The table lists the maximum atomic spin moments of 11 crystals that contain nitrogen, calculated with r2SCAN+rVV10 in VASP. Atomic positions and cell parameters were taken from earlier relaxations with PBEsol. Mean atomic masses were computed from the formula of each crystal and are not results of the calculations.

```json
[
  {"crystal": "Ba3FeN3 (P6_3/m)", "mean atomic mass (u)": 73, "max. spin moment of an atom (μB)": 1.71},
  {"crystal": "Fe3N4 (Fd-3m)", "mean atomic mass (u)": 32, "max. spin moment of an atom (μB)": 2.11},
  {"crystal": "CrN (I4/mmm)", "mean atomic mass (u)": 33, "max. spin moment of an atom (μB)": 2.53},
  {"crystal": "TiCrN2 (P4/mmm)", "mean atomic mass (u)": 32, "max. spin moment of an atom (μB)": 2.56},
  {"crystal": "Ti2CrCN2 (P-3m1)", "mean atomic mass (u)": 31, "max. spin moment of an atom (μB)": 2.61},
  {"crystal": "HfCrN2 (P-6m2)", "mean atomic mass (u)": 65, "max. spin moment of an atom (μB)": 2.69},
  {"crystal": "FeN (rock salt)", "mean atomic mass (u)": 35, "max. spin moment of an atom (μB)": 2.80},
  {"crystal": "Fe4N (Pm-3m)", "mean atomic mass (u)": 47, "max. spin moment of an atom (μB)": 3.02},
  {"crystal": "Zr4Cr3N7 (C2/m)", "mean atomic mass (u)": 44, "max. spin moment of an atom (μB)": 3.05},
  {"crystal": "MnN (I4/mmm)", "mean atomic mass (u)": 34, "max. spin moment of an atom (μB)": 3.41},
  {"crystal": "Mn2NCl (Cm)", "mean atomic mass (u)": 40, "max. spin moment of an atom (μB)": 3.74}
]
```

The data give no indication of a systematic dependence of the maximum atomic spin moment on the mean atomic mass.